The table below lists the band gap and volume per atom of 14 crystals that contain sodium, calculated with PBE in VASP 6.6.1. Unlike the other columns, the mean atomic mass is not computed but simply read off from the formula.

\begin{tabular}{lrrr}
\hline
crystal & mean atomic mass (u) & band gap (eV) & volume per atom (Å³) \\
\hline
Na2HCl (R-3m) & 20.6 & 4.0 & 19.036 \\
NaLaAl2Ge2 (Pmm2) & 60.2 & 0.0 & 23.884 \\
Na2NCl (P-6m2) & 23.9 & 0.0 & 19.601 \\
NaZnF3 (cubic perovskite) & 29.1 & 3.2 & 13.363 \\
CsNaNbSe2 (P3m1) & 81.3 & 0.0 & 29.982 \\
Na4Ta3SbO12 (P-1) & 47.4 & 2.7 & 12.041 \\
Na3YZnSe4 (P-43m) & 59.9 & 1.4 & 28.480 \\
NaTiSi2O6 (C2/c) & 22.3 & 0.2 & 11.188 \\
NaAuTe (P6\_3/mmc) & 115.9 & 0.0 & 27.706 \\
Na2La2Sb2O (Imm2) & 83.3 & 0.0 & 27.460 \\
Na5In3O4 (Pmm2) & 43.6 & 0.0 & 18.780 \\
RbNaNbSe2 (P3m1) & 71.9 & 0.0 & 28.284 \\
NaCuAg2I4 (P-42m) & 101.2 & 1.4 & 35.975 \\
Na2HfCoO4 (C2/m) & 43.4 & 0.4 & 11.710 \\
\hline
\end{tabular}

The volume per atom ranges from 11.188 Å³ for NaTiSi2O6 up to 35.975 Å³ for NaCuAg2I4. Crystals with a larger volume per atom mostly have a higher mean atomic mass as well. It does not hold for Na2HCl and Na2HfCoO4. Here the crystal with the larger volume per atom, Na2HCl (19.036 Å³ against 11.710 Å³), is also the one whose mean atomic mass is lower (20.6 u against 43.4 u). The same break in the trend shows up for Na2NCl and Na4Ta3SbO12. Although Na2NCl has the larger volume per atom of the two (19.601 Å³ versus 12.041 Å³), its mean atomic mass (23.9 u) is lower than that of Na4Ta3SbO12 (47.4 u). For the 5 crystals that contain oxygen, the mean volume per atom is 16.236 Å³, while the other crystals average 25.146 Å³.

Keep in mind that PBE usually underestimates band gaps compared with measurement. As a rule, PBE slightly overestimates volumes, and the densities come out slightly low as a result.